The table lists the densities of states near the Fermi level of 13 crystals of three elements, calculated with LDA in SIESTA. Structure relaxation was done earlier, with PBEsol. Mean atomic masses come directly from the formulas, not from the calculations.

| crystal | mean atomic mass (u) | DOS within 0.2 eV of the Fermi level (states/eV per atom) |
|---|---|---|
| MnCoPt6 (P4/mmm) | 160.5 | 1.36 |
| Ti4Ge3C (P-43m) | 52.7 | 0.81 |
| Ti3VSi4 (Pmmm) | 38.4 | 0.63 |
| TiOsSb (P31m) | 120.0 | 0.58 |
| Ta3SiC4 (P-43m) | 77.4 | 0.56 |
| TiWN (Pmn2_1) | 81.9 | 0.49 |
| Cd5Te4Se (I4/mmm) | 115.1 | 0.44 |
| ScVGe4 (F222) | 64.4 | 0.42 |
| BaMoO3 (cubic perovskite) | 56.3 | 0.37 |
| Ti2AlC (P6_3/mmc) | 33.7 | 0.33 |
| Zn2TeSe (R-3m) | 84.3 | 0.28 |
| Hf3InN4 (Pm-3m) | 88.3 | 0.27 |
| Zr4C3N (Pm-3m) | 51.9 | 0.20 |

We see no clear link between the mean atomic mass and the density of states near the Fermi level among these crystals. Ti4Ge3C and Zr4C3N have nearly the same mean atomic mass (52.7 u and 51.9 u) but clearly different densities of states near the Fermi level (0.81 states/eV per atom and 0.20 states/eV per atom).